Using UPET 0.3.1 with PET-MAD-S 1.6, we calculated the elastic constant C12 and density of 16 crystals of space group P6_3/mmc. The table summarizes the values.

\begin{tabular}{lrr}
\hline
crystal & C12 (GPa) & density (g/cm³) \\
\hline
Ta4SiC3 & 135.93 & 13.3 \\
Hf4AlN3 & 94.90 & 11.9 \\
HfNbN2 & 157.75 & 11.1 \\
AlWN2 & 203.27 & 10.6 \\
CdPd2 & 112.98 & 10.5 \\
ThCd3 & 160.22 & 9.6 \\
Zr2RuC & 84.01 & 7.8 \\
ScTaP2 & 82.11 & 7.0 \\
Zr3C2 & 59.59 & 6.2 \\
LiCuF2 & 51.27 & 4.8 \\
Cs2Se & 24.35 & 4.7 \\
Ti4SiC3 & 105.55 & 4.6 \\
Cs2S & 25.99 & 4.3 \\
Mg3Sn & 37.41 & 3.6 \\
NaCuSi & 84.68 & 3.1 \\
Li2MgCd & 43.11 & 3.0 \\
\hline
\end{tabular}

- In most cases, a higher density goes together with a higher elastic constant C12.
- Comparing Hf4AlN3 with ThCd3 shows an exception. The density of Hf4AlN3 is higher (11.9 g/cm³ against 9.6 g/cm³), while its elastic constant C12 is lower (94.90 GPa against 160.22 GPa).
- The density of AlWN2 (10.6 g/cm³) is close to that of CdPd2 (10.5 g/cm³), but the elastic constant C12 is clearly different, at 203.27 GPa against 112.98 GPa.